The table below lists the maximum atomic spin moments of 9 crystals that contain oxygen, calculated at the PBEsol level with FLEUR. All calculations were carried out on structures that had been relaxed beforehand using PBE. The mean atomic mass requires no calculation, as it is fixed by the chemical formula.

```
crystal           structure  max. spin moment of an atom (μB)  mean atomic mass (u)
LiNiO2                Fd-3m                               0.8                  24.4
HfVO4                 P-4m2                               1.0                  48.9
TiNbV2O8               Pmmm                               1.2                  30.9
CrPbO3     cubic perovskite                               1.8                  61.4
VMnO3                   R-3                               3.9                  30.8
AlFeBi2O6               R-3                               4.0                  59.7
ZrMnO3                  R3c                               4.3                  38.8
SmCuBiO4               I4mm                               5.0                  69.6
BaEu3O4               Pm-3m                               6.7                  82.2
```

Across the table, the maximum atomic spin moment generally follows the mean atomic mass: where the mean atomic mass is higher, the maximum atomic spin moment is usually larger too. For HfVO4 and VMnO3 the tendency does not hold. With 48.9 u, the mean atomic mass of HfVO4 is higher than the 30.8 u of VMnO3, yet its maximum atomic spin moment, 1.0 μB, is smaller than 3.9 μB. TiNbV2O8 and VMnO3 are almost equal in mean atomic mass, at 30.9 u and 30.8 u, but their maximum atomic spin moments of 1.2 μB and 3.9 μB are clearly distinct.